Below are the Young's modulus and formation energy of 14 crystals of space group R3m. The calculations used PET-MAD-S 1.6 as implemented in UPET 0.3.1.

| crystal | Young's modulus (GPa) | formation energy (eV/atom) |
|---|---|---|
| Ba2HF3 | 69 | −3.334 |
| HfTi3CN3 | 381 | −1.757 |
| TiMoCN | 335 | −0.889 |
| HfTaSiC | 203 | −0.680 |
| Al5SbAsP3 | 100 | −0.569 |
| Cd6Hg2Te6SeS | 36 | −0.513 |
| Al2In3P5 | 91 | −0.492 |
| In5SbAs3P | 63 | −0.330 |
| In5BiSb3P | 55 | −0.193 |
| ZnSnSbAs | 63 | −0.153 |
| TaSi8SnC10 | 349 | −0.102 |
| WMoC | 285 | −0.074 |
| InBSbP | 119 | 0.012 |
| MoGeC2 | 224 | 0.534 |

Of all entries, HfTi3CN3 has the highest Young's modulus (381 GPa) and Cd6Hg2Te6SeS the lowest Young's modulus (36 GPa). No clear trend links the formation energy to the Young's modulus across these crystals.